Shown below are 15 films that contain gallium with their mean nearest-neighbour distance and surface energy. All values were calculated with MACE-MPA-0+D3(BJ) using MACE 0.3.16.

```
crystal	crystal structure	film	mean nearest-neighbour distance (Å)	surface energy (J/m²)
GaInSb2(100)	Pmn2_1	8.8 Å	2.695	0.6
Al4GaSb5(11-20)	R3m	6.5 Å	2.637	0.7
GaInTeS(100)	Pmn2_1	4.1 Å	2.635	0.2
GaIn2Sb2As(010)	Cm	6.7 Å	2.576	0.6
GaAs(110)	zinc blende	10.2 Å	2.445	0.8
GaIn2P3(010)	Imm2	12.1 Å	2.437	0.8
GaP(110)	zinc blende	9.6 Å	2.337	1.0
LiGaS2(100)	Pmn2_1	9.5 Å	2.235	0.5
Sr2GaSbO6(100)	I4/m	11.0 Å	2.058	1.4
GaInO3(10-10)	P6_3/mmc	8.6 Å	1.982	1.1
GaN(10-10)	wurtzite	13.8 Å	1.907	1.9
ScGaO3(100)	C2/m	19.0 Å	1.897	0.8
Ga2O3(10-11)	R-3c	6.3 Å	1.893	1.0
Ga3AlN4(010)	Cm	4.7 Å	1.862	2.2
AlGaO3(0001)	R-3	8.9 Å	1.861	1.4
```

On the whole, the crystals whose mean nearest-neighbour distance is larger are those whose surface energy is lower. The trend does not hold everywhere. Compared with LiGaS2(100), Al4GaSb5(11-20) has a larger mean nearest-neighbour distance (2.637 Å against 2.235 Å), but its surface energy is higher (0.7 J/m² against 0.5 J/m²). A similar mean nearest-neighbour distance does not guarantee a similar surface energy. Ga3AlN4(010) (1.862 Å) and AlGaO3(0001) (1.861 Å) are close in mean nearest-neighbour distance, yet their surface energy is 2.2 J/m² and 1.4 J/m². The mean nearest-neighbour distance ranges from 1.861 Å for AlGaO3(0001) to 2.695 Å for GaInSb2(100).